## Distance to the site's neighbours and change in volume per atom of point defects in crystals that contain tin

What follows is a table of distance to the site's neighbours and change in volume per atom for 10 point defects in crystals that contain tin, computed with LDA in CP2K.

\begin{tabular}{lrrrr}
\hline
crystal & crystal structure & defect & mean distance to neighbours (Å) & change in volume (\%) \\
\hline
Si7GeSn2 & Cm & 3.57\% B & 2.1440 & -2.279 \\
Si3Ge5Sn3C & P3m1 & 20\% Al & 2.4971 & 1.420 \\
Ge7Sn & Cm & Ga-doped, cell of 32 atoms & 2.4045 & -1.708 \\
ZnSnAs2 & I-42d & 6.25\% S & 2.5081 & 0.228 \\
Si3Ge2Sn & P3m1 & As-doped, +1\% biaxial strain in the (0001) plane, cell of 24 atoms & 2.4775 & -0.630 \\
Si4Ge3Sn & Pmm2 & 25\% P, +4.5\% biaxial strain in the (010) plane & 2.4779 & -1.038 \\
GeSn4Se5S5 & P3m1 & 8.33\% Bi & 2.7941 & 0.413 \\
Ge2Sn3 & Cm & 8.33\% Si & 2.9304 & -0.517 \\
SnS2 & Fd-3m & As-doped, cell of 24 atoms & 2.6845 & 0.433 \\
Ge3Sn & Pmn2\_1 & 8.33\% B & 2.1166 & -6.188 \\
\hline
\end{tabular}

Si3Ge5Sn3C with 20% Al has the largest change in volume per atom here (1.420 %), and Ge3Sn with 8.33% B the smallest (-6.188 %). In general, a larger distance to the site's neighbours comes with a larger change in volume per atom in this table. An exception shows up with Ge2Sn3 with 8.33% Si, whose distance to the site's neighbours of 2.9304 Å is larger than that of Si3Ge5Sn3C with 20% Al (2.4971 Å). Its change in volume per atom, -0.517 %, is nonetheless smaller than the 1.420 % of Si3Ge5Sn3C with 20% Al. Similar distance to the site's neighbours doesn't guarantee similar change in volume per atom. For Si7GeSn2 with 3.57% B and Ge3Sn with 8.33% B, the distance to the site's neighbours is 2.1440 Å and 2.1166 Å, while the change in volume per atom is -2.279 % and -6.188 %.